The following table covers 8 films that contain oxygen. Their ionisation energy, electron affinity and minimum direct gap are not measured values but results of PBEsol+D3(BJ) calculations that I carried out with GPAW. I took the structures from an earlier relaxation with LDA.

| crystal | crystal structure | film | ionisation energy (eV) | electron affinity (eV) | minimum direct gap (eV) |
|---|---|---|---|---|---|
| SiO2(010) | Cc | 4.3 Å | 8.07 | 2.09 | 6.0 |
| Si4SO7(110) | – | 12 Å, S at the surface | 7.07 | 3.97 | 3.2 |
| Si4SeO7(110) | – | 12 Å, Se at the surface | 6.60 | 4.06 | 2.6 |
| Si5Se2O8(001) | – | 9 Å, Se at the surface | 6.49 | 4.19 | 2.4 |
| GaInO3(0001) | R-3 | 18.6 Å | 6.16 | 4.27 | 1.9 |
| BaSrCuBrO2(11-20) | R3m | 8.2 Å | 3.04 | 1.46 | 1.6 |
| MgZnO2(11-20) | R-3m | 8.9 Å | 4.77 | 3.56 | 1.2 |
| Mg2ZnO3(100) | P2_1/m | 5.1 Å | 6.60 | 5.62 | 1.0 |

SiO2(010) has the highest ionisation energy in the table, at 8.07 eV, while BaSrCuBrO2(11-20) has the lowest, at 3.04 eV. The table shows a general trend of higher ionisation energies in crystals with larger minimum direct gaps. The tendency does not hold for GaInO3(0001) and Mg2ZnO3(100). The minimum direct gap is 1.9 eV for GaInO3(0001) and 1.0 eV for Mg2ZnO3(100), so it is larger for GaInO3(0001), whereas the ionisation energy of GaInO3(0001) (6.16 eV) is lower than that of Mg2ZnO3(100) (6.60 eV). The mean ionisation energy is 7.06 eV for the 4 crystals that contain silicon and 5.14 eV for the others.